# Distance to the site's neighbours and maximum gap near the Fermi level for a set of point defects in crystals that contain silicon

The table below lists 15 point defects in crystals that contain silicon with their distance to the site's neighbours and maximum gap near the Fermi level, all calculated with PBEsol in the unnamed code.

\begin{tabular}{lrrrr}
\hline
crystal & crystal structure & defect & mean distance to neighbours (Å) & max. gap near the Fermi level (eV) \\
\hline
Si & Cmcm & Sb-doped, cell of 36 atoms & 2.5742 & 0.3 \\
Mg2Si2AsP3 & C2 & 6.67\% S & 2.4380 & 1.1 \\
SiS2 & – & 11.1\% Ga, sheet & 2.4140 & 1.1 \\
Si11Ge3 & Cm & P-doped, cell of 28 atoms & 2.3380 & 0.2 \\
Cu2SiS3 & Cmc2\_1 & As-doped, cell of 36 atoms & 2.3119 & 0.9 \\
MgSiO3 & Cmcm & Bi-doped, cell of 30 atoms & 2.2942 & 2.6 \\
In2Si2O7 & C2/m & Zr-doped, cell of 44 atoms & 2.1050 & 2.9 \\
La2Si2O7 & P2\_1/m & 25\% Bi & 2.0987 & 2.6 \\
SiGeSnN4 & Pm & In-doped, cell of 28 atoms & 2.0629 & 1.6 \\
SiGe3O8 & C2 & In-doped, cell of 24 atoms & 2.0339 & 3.4 \\
Si3N4 & P6\_3/m & Rh-doped, cell of 42 atoms & 1.9495 & 1.6 \\
ZrHfSi2O8 & Cm & 12.5\% V & 1.9393 & 2.0 \\
TiSi2O6 & C222 & Ta-doped, cell of 36 atoms & 1.8968 & 3.4 \\
LiSiBO4 & I-4 & Zn-doped, cell of 35 atoms & 1.8666 & 5.5 \\
SiO2 & P4\_12\_12 & 6.25\% Fe & 1.7646 & 2.3 \\
\hline
\end{tabular}

- There is a tendency for a larger maximum gap near the Fermi level to come with a smaller distance to the site's neighbours, with some exceptions.
- For In-doped SiGe3O8 against SiO2 with 6.25% Fe it works the other way: the larger maximum gap near the Fermi level belongs to In-doped SiGe3O8 (3.4 eV against 2.3 eV), but the distance to the site's neighbours of In-doped SiGe3O8 is larger (2.0339 Å against 1.7646 Å).
- If we take only the 8 crystals that contain oxygen, the mean distance to the site's neighbours is 1.9999 Å. For the rest it is 2.2984 Å.